**Mean nearest-neighbour distance and energy above the bulk in a set of sheets that contain phosphorus**

To get a feel for how such data can be read, we start from a table of 9 sheets that contain phosphorus. Their mean nearest-neighbour distance and energy above the bulk were calculated with PET-MAD-S 1.6+D3(BJ) in UPET.

| crystal | form | mean nearest-neighbour distance (Å) | energy above the bulk (J/m²) |
|---|---|---|---|
| AgBiP2Se6 | single layer | 2.3339 | 0.303 |
| CdHgPCl | 3 layers | 2.5330 | 0.296 |
| ZnPS3 | 2 layers | 2.1311 | 0.330 |
| B4PN3 | 2 layers | 1.5097 | 0.349 |
| Be2PI | single layer | 2.1852 | 0.307 |
| Ti2AsPCl2 | single layer | 2.4430 | 0.449 |
| MoPBr | 4 layers | 2.4801 | 0.586 |
| AgBiPCl | single layer | 2.6225 | 0.842 |
| Cd2SbPS6 | 2 layers | 2.2905 | 0.309 |

It is worth checking whether the mean nearest-neighbour distance and the energy above the bulk are related, but in this table there is no clear connection between them.